# The maximum atomic spin moment and density of crystals of three elements

The table below lists the maximum atomic spin moment and density of 13 crystals of three elements, all calculated with PBE in the unnamed plane-wave code. Keep in mind that PBE typically overestimates volumes a little, so the densities come out slightly low.

```
crystal  structure  max. spin moment of an atom (μB)  density (g/cm³)
MnBiO3          R3                              3.77            8.246
MnCo2Ge    Heusler                              2.97            8.655
ZrCr2N3       Immm                              2.20            6.501
PrSbTe      P4/nmm                              2.04            7.171
Co2NiRh       Pmm2                              1.90            9.747
ScHf2V        Pmm2                              1.23            9.087
Cr6FeNi       Pm-3                              1.16            7.776
VCo2Si     Heusler                              1.08            7.163
FeCoB2        Pbcm                              1.02            7.196
HfFeGe       P-62m                              1.02           11.034
FeCoB2          Cc                              1.02            7.229
Co2AuSn     P4/mmm                              0.72           12.228
TiAgGe       P-62m                              0.43            7.414
```

Sorting by density leaves the maximum atomic spin moment scattered without a clear pattern. Of all the crystals in the table, Co2AuSn has the highest density at 12.228 g/cm³, while ZrCr2N3 has the lowest density at 6.501 g/cm³.